# Table of density of states near the Fermi level and Fermi velocity, crystals with the fcc structure

Calculated values (r2SCAN, VASP 6.6.1) of the density of states near the Fermi level and Fermi velocity are tabulated for 9 crystals with the fcc structure. The crystal structures had been relaxed beforehand with PBEsol.

| crystal | DOS within 0.2 eV of the Fermi level (states/eV per atom) | mean Fermi velocity (×10⁵ m/s) |
|---|---|---|
| Au | 0.265 | 14.37 |
| Cu | 0.283 | 11.51 |
| Sn | 0.497 | 16.05 |
| Co | 0.659 | 5.34 |
| Fe | 0.778 | 4.08 |
| Ir | 0.871 | 8.19 |
| Ru | 1.020 | 7.17 |
| Ti | 1.513 | 3.66 |
| Pd | 1.991 | 3.03 |

The highest Fermi velocity in the table is found for Sn (16.05 ×10⁵ m/s), the lowest for Pd (3.03 ×10⁵ m/s). Crystals with a higher density of states near the Fermi level mostly have a lower Fermi velocity. An exception is Ir: its density of states near the Fermi level is higher than that of Co (0.871 states/eV per atom against 0.659 states/eV per atom), yet its Fermi velocity is higher (8.19 ×10⁵ m/s against 5.34 ×10⁵ m/s).